BLYP calculations in VASP gave the volume per atom and density listed here for 12 crystals that contain nitrogen. Unlike the other columns, the mean atomic mass is fixed by the formula.

| crystal | structure | volume per atom (Å³) | density (g/cm³) | mean atomic mass (u) |
|---|---|---|---|---|
| TaN | NiAs type | 11.34 | 14.27 | 97.5 |
| TaN | P-62m | 11.99 | 13.50 | 97.5 |
| GaN | zinc blende | 12.21 | 5.69 | 41.9 |
| GaN | wurtzite | 12.21 | 5.69 | 41.9 |
| Li2RuN2 | P-3m1 | 9.22 | 5.15 | 28.6 |
| PbHNO4 | P1 | 14.98 | 4.53 | 40.9 |
| PbHNO4 | P2_1/m | 15.62 | 4.35 | 40.9 |
| AlN | rock salt | 8.58 | 3.97 | 20.5 |
| BN | wurtzite | 6.07 | 3.40 | 12.4 |
| Si3N4 | P-43m | 10.30 | 3.23 | 20.0 |
| AlN | wurtzite | 10.82 | 3.15 | 20.5 |
| AlN | zinc blende | 10.85 | 3.14 | 20.5 |

Broadly, mean atomic mass and density rise together, so a higher mean atomic mass usually means a higher density. Compare AlN (zinc blende) and BN: the mean atomic mass is 20.5 u against 12.4 u, so higher for AlN (zinc blende), but the density of AlN (zinc blende), 3.14 g/cm³, is lower than the 3.40 g/cm³ of BN. AlN (zinc blende) is less dense than BN although its atoms are heavier, because they take up more room: 10.85 Å³ per atom against 6.07 Å³.